## Crystals of space group C2/c that contain oxygen and their computed bulk modulus, maximum zone-centre phonon frequency without LO shift, Debye temperature and Poisson's ratio

I calculated the bulk modulus, maximum zone-centre phonon frequency without LO shift, Debye temperature and Poisson's ratio of 7 crystals of space group C2/c that contain oxygen with rigid-ion Morse, using LAMMPS, and put the results in the table below.

| crystal | bulk modulus (GPa) | max. phonon at Γ, no LO shift (cm⁻¹) | elastic Debye temperature (K) | Poisson's ratio |
|---|---|---|---|---|
| ZrSi2O6 | 127.52 | 1032 | 633.67 | 0.2662 |
| SrNiSi2O6 | 112.02 | 959 | 550.68 | 0.2721 |
| SrZnSi2O6 | 109.70 | 959 | 529.10 | 0.2793 |
| SrCoGe2O6 | 84.67 | 951 | 398.31 | 0.2995 |
| MgTiO3 | 72.21 | 843 | 506.34 | 0.2622 |
| Sr2MnO3 | 63.00 | 659 | 297.81 | 0.3291 |
| Ba2MnO3 | 60.11 | 629 | 275.99 | 0.3028 |

ZrSi2O6 has the highest maximum zone-centre phonon frequency without LO shift in the table at 1032 cm⁻¹, and Ba2MnO3 has the lowest maximum zone-centre phonon frequency without LO shift at 629 cm⁻¹. As a rough trend, the entries with a higher maximum zone-centre phonon frequency without LO shift also have a higher bulk modulus.

Taking only the 3 crystals that contain silicon, the average maximum zone-centre phonon frequency without LO shift is 983 cm⁻¹. The remaining crystals average 770 cm⁻¹. SrNiSi2O6 and SrCoGe2O6 have nearly the same maximum zone-centre phonon frequency without LO shift (959 cm⁻¹ and 951 cm⁻¹), but their bulk modulus differs clearly: 112.02 GPa against 84.67 GPa.